## Calculated effective hole mass and effective electron mass of sheets that contain bismuth

The table below lists the effective hole mass and effective electron mass of 9 sheets that contain bismuth. All values were calculated with GLLB-SC in GPAW 26.7.0. The geometries come from a prior relaxation with PBEsol, a method other than the one used for the properties.

```
crystal        hole mass (mₑ)  electron mass (mₑ)
Bi2Te3                  0.373                0.11
BiSb3Te6                0.636                0.11
Bi2Sb2Te2SeS3           0.327                0.19
GeSnBi4Se8              0.583                0.14
BiSb3S6                 0.778                0.19
BiSbTeSe2               0.833                0.13
Bi4Te3S3                0.286                0.17
GeSnBi4Te8              0.575                0.12
BiSb3Te3Se3             0.672                0.12
```

Sorting by effective electron mass does not put the effective hole mass values into any recognisable order. A mean effective electron mass of 0.18 mₑ is found for the 3 crystals that contain sulfur, compared with 0.12 mₑ for all others.